For 11 crystals of space group P222_1 we list here the mean nearest-neighbour distance and density, which were obtained from calculations with PET-MAD-S 1.6, carried out in UPET. Unlike the other columns, the mean atomic mass requires no calculation of this kind, since it is fixed by the formula alone.

```
crystal     mean nearest-neighbour distance (Å)  density (g/cm³)  mean atomic mass (u)
In4Sb2AsP                                 2.669              5.5                   101
CdHgSeS                                   2.590              6.4                   106
ScInAg2S4                                 2.481              4.3                    63
TiSi2Ge4Sn                                2.462              4.4                    64
InTlAu2S4                                 2.382              6.9                   105
ScInAu2S4                                 2.381              5.9                    85
AlInAu2S4                                 2.344              6.1                    83
Ga2AgAuS4                                 2.328              5.5                    72
Al2GaInN4                                 1.937              5.2                    37
SiGeO4                                    1.661              3.0                    27
BC2N                                      1.549              3.5                    12
```

Among these crystals the mean nearest-neighbour distance is largest for In4Sb2AsP, at 2.669 Å, and smallest for BC2N, at 1.549 Å. The mean atomic mass and the mean nearest-neighbour distance tend to go together: where the mean atomic mass is higher, the mean nearest-neighbour distance is mostly larger as well. The tendency does not hold everywhere. Compared with ScInAg2S4, ScInAu2S4 has the higher mean atomic mass (85 u against 63 u) but a mean nearest-neighbour distance that is smaller, 2.381 Å against 2.481 Å. The tendency is broken as well by AlInAu2S4 and TiSi2Ge4Sn. Of the two, AlInAu2S4 has the higher mean atomic mass (83 u against 64 u), whereas its mean nearest-neighbour distance is smaller: 2.344 Å for AlInAu2S4 and 2.462 Å for TiSi2Ge4Sn.